Calculated data: electron affinity and band gap of 12 films that contain titanium. Method: PBE. Program: CP2K.

```
crystal               crystal structure                    film  electron affinity (eV)  band gap (eV)
Ti3Se2O4(001)                         –  7 Å, Se at the surface                    5.41           0.57
Sr3Ca3Ti6Se4O14(100)                  –  8 Å, Se at the surface                    5.92           0.89
Sr3Ca3Ti6S4O14(100)                   –   8 Å, S at the surface                    5.82           1.32
TiSiO4(010)                        Cmmm                   6.4 Å                    6.46           1.41
ZrTi3O8(010)                       Cmmm                  10.0 Å                    5.63           1.46
Hf3Ti2O10(001)                        –  8 Å, Ti at the surface                    4.07           2.09
Sr2TiSnO6(100)                     I4/m                   8.5 Å                    3.95           2.27
ZrTiO4(100)                        C2/m                  15.6 Å                    3.79           2.28
MgTiO3(0001)                        R-3                   9.4 Å                    1.85           2.44
SrCaTi2O6(100)                    I-42m                   5.5 Å                    2.48           3.16
Sr2ZrTiO6(100)                     I4/m                   5.7 Å                    1.90           3.53
K2TiF6(10-10)                     P-3m1                  10.1 Å                    2.70           4.75
```

There is a tendency here. Crystals with a larger electron affinity usually have a smaller band gap. Compare TiSiO4(010) with Ti3Se2O4(001). TiSiO4(010) has the larger electron affinity (6.46 eV against 5.41 eV), but its band gap is larger (1.41 eV against 0.57 eV). The largest electron affinity is that of TiSiO4(010), at 6.46 eV. The smallest electron affinity is that of MgTiO3(0001), at 1.85 eV.